For each of 10 point defects in crystals that contain oxygen, the table shows the change in volume per atom, distance to the site's neighbours and maximum gap near the Fermi level. These figures were computed with AM05, using SIESTA.

```
crystal    crystal structure                                            defect  change in volume (%)  mean distance to neighbours (Å)  max. gap near the Fermi level (eV)
Ba3Nb2O8                R-3m                        Ta-doped, cell of 26 atoms                  0.09                             1.85                                4.65
SiGeO4                  Cmmm  25% Ga, −2.25% biaxial strain in the (001) plane                  0.35                             1.92                                3.28
ZnWO4                   P2/c                        Hf-doped, cell of 24 atoms                  1.25                             2.08                                3.01
Li3CrO4               Pmn2_1                                           6.25% F                  0.11                             1.91                                2.56
Sr2TaAlO6              Fm-3m                                           8.33% S                  8.22                             2.34                                2.52
SrTiO3                  Amm2                                            25% Nb                  2.43                             1.97                                2.01
Na3CuO2                 Ibam                        Ca-doped, cell of 24 atoms                  3.97                             2.30                                1.05
PtGeO3                    Cc                                            25% Ga                 −1.15                             2.04                                0.44
BaSnO3      cubic perovskite                        Sr-doped, cell of 40 atoms                 −0.59                             2.90                                0.28
SiGe3O8                 P2/m                                           12.5% F                  7.97                             2.24                                0.25
```

The maximum gap near the Fermi level ranges from 0.25 eV for SiGe3O8 with 12.5% F to 4.65 eV for Ta-doped Ba3Nb2O8. As a rule here, the distance to the site's neighbours is smaller in crystals whose maximum gap near the Fermi level is larger. Compare Sr2TaAlO6 with 8.33% S with PtGeO3 with 25% Ga. With 2.52 eV against 0.44 eV, Sr2TaAlO6 with 8.33% S has the larger maximum gap near the Fermi level. Its distance to the site's neighbours, however, is larger, at 2.34 Å against 2.04 Å. Hf-doped ZnWO4 and SrTiO3 with 25% Nb also go against the tendency. Hf-doped ZnWO4 has the larger maximum gap near the Fermi level (3.01 eV against 2.01 eV), yet its distance to the site's neighbours is larger than that of SrTiO3 with 25% Nb: 2.08 Å against 1.97 Å. Li3CrO4 with 6.25% F and Sr2TaAlO6 with 8.33% S have nearly the same maximum gap near the Fermi level, 2.56 eV and 2.52 eV, but clearly different distances to the site's neighbours: 1.91 Å and 2.34 Å.